**Films with (110) faces: mean nearest-neighbour distance and work function**

This data set contains 11 films with (110) faces. For each, Quantum ESPRESSO with PBE provides the calculated mean nearest-neighbour distance and work function.

| crystal | crystal structure | film | mean nearest-neighbour distance (Å) | work function (eV) |
|---|---|---|---|---|
| AgPb(110) | – | 13 Å, Ag at the surface | 3.104 | 3.914 |
| CuAu(110) | P4/mmm | 8.1 Å | 2.705 | 4.928 |
| WMo3(110) | P4/mmm | 6.7 Å | 2.675 | 4.720 |
| RuGe(110) | CsCl type | 17.2 Å | 2.581 | 4.771 |
| CoGe(110) | CsCl type | 10.4 Å | 2.457 | 4.600 |
| TiCo(110) | CsCl type | 4.2 Å | 2.390 | 4.051 |
| ZrTiN2(110) | P4/mmm | 11.1 Å | 2.165 | 2.431 |
| ScN(110) | rock salt | 8.0 Å | 2.161 | 3.173 |
| ZrTi2N3(110) | I4/mmm | 6.6 Å | 2.083 | 2.618 |
| HfTi3N4(110) | P4/mmm | 8.7 Å | 2.060 | 2.551 |
| TiN(110) | rock salt | 6.0 Å | 2.010 | 3.278 |

The table's largest work function belongs to CuAu(110) (4.928 eV), its smallest to ZrTiN2(110) (2.431 eV). Crystals with a larger work function mostly have a larger mean nearest-neighbour distance as well. TiN(110) breaks the pattern relative to ZrTiN2(110). Its work function is larger (3.278 eV against 2.431 eV), while its mean nearest-neighbour distance is smaller (2.010 Å against 2.165 Å). The mean work function is 2.810 eV among the 5 crystals that contain nitrogen and 4.497 eV among the others.